### Formation energies of crystals of space group I4/mmm

Let's look at 17 crystals of space group I4/mmm. We use ABINIT with PBEsol to calculate their formation energies, and the table sums them up. One column is not a calculated result: the mean atomic mass, which we read off the formula.

| crystal | mean atomic mass (u) | formation energy (eV/atom) |
|---|---|---|
| Ba3TeO2 | 95 | −1.9121 |
| Nb4WMo3 | 105 | −0.1111 |
| AuSn2 | 145 | −0.0937 |
| Li3ICl2 | 36 | −1.6622 |
| Nb2O5 | 38 | −2.5694 |
| VPt3 | 159 | −0.4758 |
| Ag5AuPt6 | 159 | −0.0087 |
| Sn4PbTe5 | 132 | −0.3097 |
| SrLi2Nb2O7 | 33 | −2.7553 |
| HfTa3C4 | 96 | −0.7950 |
| Cs2HgF4 | 77 | −2.2521 |
| Li2Nb2PbO7 | 43 | −2.3772 |
| Ba3SO2 | 79 | −2.2595 |
| Ta2Al3 | 89 | −0.1292 |
| YSc2N3 | 37 | −1.9731 |
| Sr2SiO4 | 38 | −2.9526 |
| Sn4PbSe5 | 108 | −0.4668 |

- Ag5AuPt6 has the highest formation energy in the table, −0.0087 eV/atom, and Sr2SiO4 has the lowest, −2.9526 eV/atom.
- Mean atomic mass and formation energy tend to move together here: a higher mean atomic mass usually comes with a higher formation energy.
- Compare VPt3 with Nb4WMo3. With 159 u against 105 u, VPt3 has the higher mean atomic mass, yet its formation energy of −0.4758 eV/atom comes out lower than the −0.1111 eV/atom we find for Nb4WMo3.
- Li2Nb2PbO7 and Li3ICl2 break the pattern too: Li2Nb2PbO7 has the higher mean atomic mass (43 u against 36 u), yet its formation energy is lower, −2.3772 eV/atom against −1.6622 eV/atom.